For 7 crystals that contain bismuth, effective hole mass, volume per atom and band gap were calculated with PBEsol using the unnamed code and are tabulated below.

```
crystal              hole mass (mₑ)  volume per atom (Å³)  band gap (eV)
Cd2BiSbO6 (R3)                2.200                  13.6          1.661
Na2BiSbO4 (C2)                0.925                  15.2          1.028
Li9BiSb2 (Immm)               0.252                  17.5          0.582
Bi2SeO2 (I4/mmm)              0.468                  18.2          0.437
K2BiSbO4 (C2)                 1.467                  18.6          1.651
Cs2BiSbO4 (C2)                3.532                  23.6          2.264
Sr2Mg3CdBi2Sb2 (Cm)           0.152                  30.4          0.621
```

The largest band gap belongs to Cs2BiSbO4, at 2.264 eV. The smallest band gap belongs to Bi2SeO2, at 0.437 eV. In most cases a crystal with a larger effective hole mass also has a larger band gap. Compared with Sr2Mg3CdBi2Sb2, Bi2SeO2 has the larger effective hole mass (0.468 mₑ against 0.152 mₑ), yet its band gap of 0.437 eV is smaller than the 0.621 eV of Sr2Mg3CdBi2Sb2. Measured band gaps are usually larger than those calculated with PBEsol.